Crystals of space group R3m that contain selenium: density and mean nearest-neighbour distance

The density and mean nearest-neighbour distance given here for 7 crystals of space group R3m that contain selenium are computed values. They come from SevenNet-l3i5+D3(BJ) calculations carried out with SevenNet. The mean atomic mass in the table comes from the formula alone. No calculation was needed for it.

| crystal | density (g/cm³) | mean nearest-neighbour distance (Å) | mean atomic mass (u) |
|---|---|---|---|
| Al2SeS | 3.013 | 2.3859 | 41 |
| Ga2SeS | 4.535 | 2.4114 | 63 |
| MoSeS | 6.274 | 2.4498 | 69 |
| In2SeS | 4.992 | 2.5955 | 85 |
| ZnSnSe2 | 5.298 | 2.5541 | 86 |
| Sb2TeSe2 | 6.351 | 2.9088 | 106 |
| Bi2TeSeS | 7.580 | 2.9489 | 131 |

In this table, mean atomic mass and mean nearest-neighbour distance mostly rise together. A few crystals may depart from this. An example against the trend is ZnSnSe2. Its mean atomic mass of 86 u exceeds the 85 u of In2SeS. Its mean nearest-neighbour distance of 2.5541 Å is nonetheless smaller than that of In2SeS, which is 2.5955 Å.

Of all crystals listed, Bi2TeSeS has the largest mean nearest-neighbour distance (2.9489 Å). Al2SeS has the smallest mean nearest-neighbour distance (2.3859 Å). In the series Al2SeS 2.3859 Å, Ga2SeS 2.4114 Å, In2SeS 2.5955 Å, one element moves down its group. The mean nearest-neighbour distance rises at each step.